We calculated the mean nearest-neighbour distance and lattice parameter b of 8 crystals of space group Pm that contain nitrogen. The calculations used LDA and were run in CP2K 2026.2. Unlike the other columns, the mean atomic mass was not calculated. It is taken from the formula.

| crystal | mean nearest-neighbour distance (Å) | mean atomic mass (u) | b (Å) |
|---|---|---|---|
| Al3B5N8 | 1.5163 | 15.4 | 2.648 |
| Si3GeC2N8 | 1.5913 | 20.9 | 2.771 |
| B2AsN | 1.6688 | 27.6 | 2.826 |
| Ge5SnN8 | 1.8255 | 42.4 | 3.098 |
| GaAl3N4 | 1.8792 | 25.8 | 3.101 |
| Zr3Si3N8 | 1.8113 | 33.6 | 3.129 |
| Y2AlGa3In2N8 | 1.9911 | 47.2 | 3.378 |
| GaInAsN | 2.1681 | 68.4 | 3.616 |

- The largest lattice parameter b belongs to GaInAsN, at 3.616 Å. The smallest belongs to Al3B5N8, at 2.648 Å.
- As a tendency, the lattice parameter b is larger in crystals whose mean nearest-neighbour distance is larger.
- An exception to the trend: Ge5SnN8 has a larger mean nearest-neighbour distance than Zr3Si3N8 (1.8255 Å against 1.8113 Å), but a smaller lattice parameter b (3.098 Å against 3.129 Å).
- The 3 crystals that contain gallium have a mean lattice parameter b of 3.365 Å. The others have a mean of 2.894 Å.